Formation energy, density and volume per atom across crystals of two elements

For 12 crystals of two elements, the table gives formation energy, density and volume per atom. Everything in it was computed with AM05 in SIESTA. The mean atomic mass column comes straight from the formula, not from the calculations.

\begin{tabular}{lrrrrr}
\hline
crystal & structure & formation energy (eV/atom) & density (g/cm³) & mean atomic mass (u) & volume per atom (Å³) \\
\hline
NiCu2 & fluorite & 0.6380 & 7.907 & 61.93 & 13.01 \\
SiC & R3m & 0.4111 & 3.157 & 20.05 & 10.54 \\
Na3N & P6/mmm & 0.1986 & 1.676 & 20.74 & 20.55 \\
W5Te8 & C2/m & 0.1805 & 10.581 & 149.23 & 23.42 \\
InCu5 & P-62m & 0.0178 & 9.330 & 72.09 & 12.83 \\
Cu2S & antifluorite & -0.0036 & 6.375 & 53.05 & 13.82 \\
HgS & P4\_2/mnm & -0.2557 & 7.092 & 116.33 & 27.24 \\
CdTe & wurtzite & -0.3554 & 5.663 & 120.00 & 35.19 \\
Ni3Si2 & P-6m2 & -0.5432 & 6.637 & 46.45 & 11.62 \\
BaPb & Cmcm & -0.6652 & 7.049 & 172.26 & 40.58 \\
Ti5Te8 & C2/m & -0.7505 & 6.522 & 96.93 & 24.68 \\
SiO2 & P6\_222 & -2.7543 & 2.406 & 20.03 & 13.82 \\
\hline
\end{tabular}

Going up in mean atomic mass, the volume per atom mostly goes up as well: a higher mean atomic mass tends to come with a larger volume per atom. One exception is InCu5 compared with Na3N: the mean atomic mass of InCu5 is higher (72.09 u against 20.74 u), but its volume per atom is smaller, at 12.83 Å³ against 20.55 Å³. At the top end for volume per atom is BaPb with 40.58 Å³. At the bottom is SiC with 10.54 Å³. Taking the 3 crystals that contain silicon as one group, their mean volume per atom is 11.99 Å³, while the other crystals average 23.48 Å³.